### Computed effective electron mass and band gap of selected crystals of space group R3m that contain nitrogen

Below are the effective electron mass and band gap of 6 crystals of space group R3m that contain nitrogen, each obtained from a WC calculation in SIESTA. The structures used here were first relaxed with PBEsol. WC usually gives band gaps below the measured values.

| crystal | electron mass (mₑ) | band gap (eV) |
|---|---|---|
| AlB4N5 | 0.51 | 2.57 |
| YAl2InN4 | 0.46 | 1.11 |
| ZrGe2N4 | 0.15 | 0.85 |
| Y2ScInN4 | 0.35 | 0.76 |
| YSc3InN5 | 0.36 | 0.46 |
| ScB4N5 | 2.80 | 1.34 |

Where the effective electron mass is larger, the band gap is usually larger too. One case against the trend: for YSc3InN5 the effective electron mass is 0.36 mₑ and the band gap is 0.46 eV, for ZrGe2N4 the effective electron mass is 0.15 mₑ and the band gap is 0.85 eV. The larger effective electron mass here comes with the smaller band gap. YSc3InN5 sits at the bottom in band gap with 0.46 eV. AlB4N5 sits at the top with 2.57 eV.